This table collects the density and mean nearest-neighbour distance of 12 crystals of space group P3m1 that contain sulfur. The values come from r2SCAN calculations carried out in the unnamed code. The mean atomic mass follows directly from each formula and is not a calculated quantity.

```
crystal     density (g/cm³)  mean nearest-neighbour distance (Å)  mean atomic mass (u)
InAgSeS                6.52                                2.738                 83.43
Cd2Sn2TeS3             4.76                                2.668                 85.75
Hg3Se2S                7.72                                2.629                131.96
YAuS2                  5.95                                2.568                 87.50
Mg3Hg3SeS5             5.08                                2.503                 76.16
Mg3Cd3SeS5             3.65                                2.497                 54.12
Zn3CdSe2S2             4.89                                2.415                 66.33
Mg3Zn3SeS5             3.25                                2.379                 42.36
MgZn5Se2S4             4.18                                2.358                 53.12
Mg3Cu3SeS5             3.39                                2.325                 41.90
Cu3SeS2                5.09                                2.258                 55.62
NiCuS2                 4.95                                2.182                 46.59
```

The mean nearest-neighbour distance ranges from 2.182 Å for NiCuS2 to 2.738 Å for InAgSeS. The mean atomic mass and the mean nearest-neighbour distance broadly increase together across the table.

Cu3SeS2 and Mg3Zn3SeS5 depart from this. Cu3SeS2 has the higher mean atomic mass (55.62 u against 42.36 u), yet its mean nearest-neighbour distance is smaller (2.258 Å against 2.379 Å). Down the group, the mean nearest-neighbour distance rises at every step: Mg3Zn3SeS5 2.379 Å, Mg3Cd3SeS5 2.497 Å, Mg3Hg3SeS5 2.503 Å.